Maximum zone-centre phonon frequency without LO shift, minimum optical phonon frequency and density of crystals that contain iron

Calculations with PET-OMat-S in UPET 0.3.1 were performed for 7 crystals that contain iron, and the resulting maximum zone-centre phonon frequency without LO shift, minimum optical phonon frequency and density are collected in the table below.

```
crystal   structure  max. phonon at Γ, no LO shift (cm⁻¹)  min. optical phonon at Γ (cm⁻¹)  density (g/cm³)
FeCuSbAs       P3m1                                249.83                           103.53             7.77
FeTe2          Pnnm                                257.32                           106.05             8.10
Fe3Ni4Pt       Pmmm                                278.61                            93.69            10.43
Fe5Ni         P-6m2                                288.25                            93.99             8.97
Fe7Pd          Cmmm                                291.01                           -28.10             8.46
AlFe2Mo     Heusler                                338.21                           176.95             7.81
FeCoO3          R-3                                667.41                           189.19             5.64
```

As a rule, the crystals with the higher minimum optical phonon frequency are those with the lower density. An exception is found in FeTe2 and FeCuSbAs: FeTe2 has the higher minimum optical phonon frequency of the two (106.05 cm⁻¹ against 103.53 cm⁻¹), yet its density is higher than that of FeCuSbAs (8.10 g/cm³ against 7.77 g/cm³). In this set, the minimum optical phonon frequency is highest for FeCoO3 and lowest for Fe7Pd, with values of 189.19 cm⁻¹ and -28.10 cm⁻¹. Negative values in the phonon table denote imaginary frequencies. Such frequencies indicate that the structure is not stable in this form.